**Maximum instantaneous d-shell moment, quasiparticle mass enhancement and maximum lasting d-shell moment of crystals that contain silicon**

For 15 crystals that contain silicon, the table reports the maximum instantaneous d-shell moment, quasiparticle mass enhancement and maximum lasting d-shell moment. These are calculated values: w2dynamics was used with PBEsol+DMFT throughout. All crystal structures in this set come from an earlier relaxation with PBEsol. The calculations assume a paramagnet at 600 K.

```
crystal               max. instantaneous moment of a d shell (μB)  mass enhancement  max. lasting moment of a d shell (μB)
NbSi3O8 (Cmmm)                                               1.47               1.2                                   0.21
CdCo6Cu2Si3 (Cmmm)                                           1.35               1.5                                   0.21
VSi2 (Fddd)                                                  1.83               1.2                                   0.18
MnAl2Si (P6_3/mmc)                                           1.82               1.3                                   0.25
Fe6SiGeB (P-6)                                               2.14               3.4                                   1.51
Fe6Si2B (P-62m)                                              2.09               3.1                                   1.42
V2SiGe (Pmc2_1)                                              1.97               1.6                                   0.61
Fe6SiGe2 (P-62m)                                             2.24               3.5                                   1.70
VSiO2 (R-3m)                                                 1.84               1.8                                   0.69
WMoSi2C4 (P3m1)                                              1.72               1.1                                   0.16
Ni2Si (antifluorite)                                         0.98               1.2                                   0.07
TaPdSi (Pnma)                                                0.80               1.0                                   0.03
FeSi2 (P4/mmm)                                               1.57               1.3                                   0.16
Mn3Si (Pm-3n)                                                2.07               1.8                                   0.72
Mn4SiGe3 (R3)                                                2.12               2.2                                   0.94
```

Fe6SiGe2 has the largest quasiparticle mass enhancement in this set, 3.5, while TaPdSi has the smallest, 1.0. As a general tendency, the quasiparticle mass enhancement is larger where the maximum lasting d-shell moment is larger.

NbSi3O8 and FeSi2 go against this tendency. The maximum lasting d-shell moment of NbSi3O8 (0.21 μB) is larger than that of FeSi2 (0.16 μB), yet its quasiparticle mass enhancement (1.2) is smaller than the quasiparticle mass enhancement of FeSi2 (1.3). Averaged over the 4 crystals that contain iron, the quasiparticle mass enhancement is 2.8. For the remaining crystals the mean is 1.4.